This entry records change in volume per atom, density of states near the Fermi level and substitution energy of 8 phosphorus-doped crystals. The values were calculated with PBEsol, using Quantum ESPRESSO.

```json
[
  {"crystal": "SrAl2InAs", "crystal structure": "P3m1", "defect": "P-doped, cell of 30 atoms", "change in volume (%)": -0.8, "DOS within 0.4 eV of the Fermi level (states/eV per atom)": 0.38, "substitution energy (eV)": 0.0},
  {"crystal": "Si7C", "crystal structure": "P-43m", "defect": "P-doped, cell of 32 atoms", "change in volume (%)": -0.5, "DOS within 0.4 eV of the Fermi level (states/eV per atom)": 0.13, "substitution energy (eV)": 0.1},
  {"crystal": "NbMoCN", "crystal structure": "P3m1", "defect": "P-doped, cell of 36 atoms", "change in volume (%)": 2.2, "DOS within 0.4 eV of the Fermi level (states/eV per atom)": 0.31, "substitution energy (eV)": 0.3},
  {"crystal": "Hf3CN2", "crystal structure": "P-3m1", "defect": "P-doped, cell of 24 atoms", "change in volume (%)": 3.5, "DOS within 0.4 eV of the Fermi level (states/eV per atom)": 0.28, "substitution energy (eV)": 1.7},
  {"crystal": "Nb2WCN2", "crystal structure": "P3m1", "defect": "P-doped, cell of 24 atoms", "change in volume (%)": 3.9, "DOS within 0.4 eV of the Fermi level (states/eV per atom)": 0.17, "substitution energy (eV)": 2.9},
  {"crystal": "IrRuO4", "crystal structure": "Cmmm", "defect": "P-doped, −1.5% biaxial strain in the (100) plane, cell of 24 atoms", "change in volume (%)": 3.9, "DOS within 0.4 eV of the Fermi level (states/eV per atom)": 0.51, "substitution energy (eV)": 3.0},
  {"crystal": "Zr2N", "crystal structure": "P4_2/mnm", "defect": "P-doped, cell of 24 atoms", "change in volume (%)": 4.2, "DOS within 0.4 eV of the Fermi level (states/eV per atom)": 0.49, "substitution energy (eV)": 2.1},
  {"crystal": "Zr5HfN6", "crystal structure": "Pmmm", "defect": "P-doped, cell of 24 atoms", "change in volume (%)": 4.3, "DOS within 0.4 eV of the Fermi level (states/eV per atom)": 0.32, "substitution energy (eV)": 3.2}
]
```

A tendency showed between change in volume per atom and substitution energy: the two mostly rose together. Against this tendency, P-doped Zr2N had a larger change in volume per atom than P-doped IrRuO4 (4.2 % and 3.9 %) but a lower substitution energy (2.1 eV and 3.0 eV). Crystals that contain nitrogen, 5 in all, averaged 3.6 % in change in volume per atom, against 0.9 % for the remaining ones. All defects were treated as neutral, with energies referred to atoms exchanged with the pure elements.